Calculations with rev-vdW-DF2 in VASP provided the shear modulus, Poisson's ratio and formation energy of 8 crystals of three elements, which are summarized in the table below.

```
crystal  structure  shear modulus (GPa)  Poisson's ratio  formation energy (eV/atom)
SnPb3O6         R3                   25            0.304                       −1.35
GeSnO2        P4mm                   24            0.272                       −1.33
WSnSe4       P-6m2                   17            0.310                       −0.21
ZrHfS4        P3m1                   23            0.249                       −1.71
Ge2SeS        R-3m                   47            0.202                       −0.29
Hf2Se3S       P3m1                   25            0.213                       −1.44
Mg3H4O5      P-3m1                   41            0.222                       −2.03
MoTeS       P6_3mc                   38            0.206                       −0.60
```

Comparing the formation energy with the shear modulus across the table reveals no consistent pattern. The highest formation energy in the table belongs to WSnSe4, at −0.21 eV/atom, and the lowest to Mg3H4O5, at −2.03 eV/atom. Crystals that contain selenium, of which there are 3, show a mean formation energy of −0.65 eV/atom, while the other crystals average −1.40 eV/atom.